Listed here are the elastic constant C33, Young's modulus, mean nearest-neighbour distance and longitudinal speed of sound of 11 crystals of space group P-3m1, as obtained from PET-OMat-S calculations run in UPET 0.3.1.

| crystal | C33 (GPa) | Young's modulus (GPa) | mean nearest-neighbour distance (Å) | longitudinal speed of sound (km/s) |
|---|---|---|---|---|
| SnPb2Se3 | 62.1 | 58.7 | 3.0694 | 3.213 |
| InAuSn2 | 28.0 | 18.9 | 2.9319 | 2.194 |
| CrCuTe2 | 75.1 | 43.2 | 2.7839 | 3.475 |
| MgCd2Se2S | 109.0 | 86.3 | 2.7688 | 4.462 |
| MnCrSe2 | 60.0 | 65.8 | 2.6480 | 3.555 |
| Al6Co3Ni2Ag | 245.9 | 148.3 | 2.4731 | 5.961 |
| Al6CoCu2 | 154.4 | 105.2 | 2.4452 | 6.088 |
| Ta2WC3 | 490.1 | 435.1 | 2.2157 | 6.207 |
| Ga2InN3 | 410.6 | 267.3 | 2.1875 | 6.606 |
| NbCrRu4N6 | 361.4 | 196.0 | 2.0957 | 6.443 |
| LaScAl2O6 | 265.2 | 177.8 | 1.9462 | 7.428 |

Crystals with a higher elastic constant C33 mostly have a higher Young's modulus as well. The tendency does not hold for CrCuTe2 and MnCrSe2. With 75.1 GPa against 60.0 GPa, CrCuTe2 has the higher elastic constant C33, but with 43.2 GPa against 65.8 GPa, its Young's modulus is lower.